# The formation energy, minimum optical phonon frequency and density of crystals of space group Pmmn

The formation energy, minimum optical phonon frequency and density of 19 crystals of space group Pmmn are listed below. They were computed with MACE 0.3.16, using MACE-MPA-0.

```
crystal   formation energy (eV/atom)  min. optical phonon at Γ (cm⁻¹)  density (g/cm³)
ScBO3                        -3.0936                              129             3.19
HfNbO4                       -3.0797                             -137             8.34
Nb2O5                        -2.7369                               40             4.28
InBO3                        -2.0558                               57             4.98
MgCdO2                       -1.9345                               88             5.99
HfVN2                        -1.3380                               84            10.43
MgPbS2                       -0.9125                             -107             5.44
Ti2SiC                       -0.5908                             -119             4.34
Pb2SeS                       -0.5584                              -28             7.58
Sn2SeS                       -0.4172                              -81             5.46
Pd4SiPb                      -0.3772                             -100            10.87
NbNi2Ge                      -0.3514                               71             8.65
TiTaSiGe                     -0.3317                              -41             8.61
Ge2SeS                       -0.2073                             -102             4.76
InAu2Sb                      -0.1473                               27            10.99
Cu3Sn                         0.0046                               83             8.90
In3Sn                         0.0155                               19             6.99
Ru3Sb                         0.1262                               35            11.80
VCu3                          0.1581                              111             7.96
```

In this table, the minimum optical phonon frequency and the density show no clear relation. Along Ge2SeS -102 cm⁻¹, Sn2SeS -81 cm⁻¹, Pb2SeS -28 cm⁻¹, one element is replaced by the next one down its group. Each step raises the minimum optical phonon frequency.

Compare Pd4SiPb with Ge2SeS. Their values of minimum optical phonon frequency are close, at -100 cm⁻¹ and -102 cm⁻¹. Their values of density are not: 10.87 g/cm³ and 4.76 g/cm³. The minimum optical phonon frequency is highest for ScBO3, with 129 cm⁻¹. It is lowest for HfNbO4, with -137 cm⁻¹. Imaginary phonon frequencies are written here with a negative sign. Their presence means that this form of the structure is not stable.